# The birefringence, refractive index and static permittivity of crystals of three elements

The table lists 8 crystals of three elements with their birefringence, refractive index and static permittivity. All values were calculated with PBE+D3(BJ) in VASP 6.6.1.

```
crystal  structure  birefringence, extraordinary less ordinary index  long-wavelength refractive index  static relative permittivity
BiBrO       P4/nmm                                             −0.38                              2.60                          40.1
Be2PI         P3m1                                             −0.07                              2.55                           8.9
Al4SeS3       P3m1                                             −0.34                              2.49                           8.1
CdH2O2       P-3m1                                             −0.21                              1.88                           7.9
LaYI6           R3                                             −0.11                              2.10                           7.5
Si2CO2       I-4m2                                             −0.24                              1.97                           6.8
Mg3CdO4      P-43m                                              0.00                              1.89                           6.7
AlPS4        P-42c                                             −0.02                              2.16                           6.2
```

Mg3CdO4 has the highest birefringence in the table, 0.00. BiBrO has the lowest, -0.38. The birefringence and the static permittivity tend to move in opposite directions. A higher birefringence usually comes with a lower static permittivity. An exception to the trend: Be2PI has a higher birefringence than Si2CO2 (-0.07 against -0.24), but a higher static permittivity (8.9 against 6.8).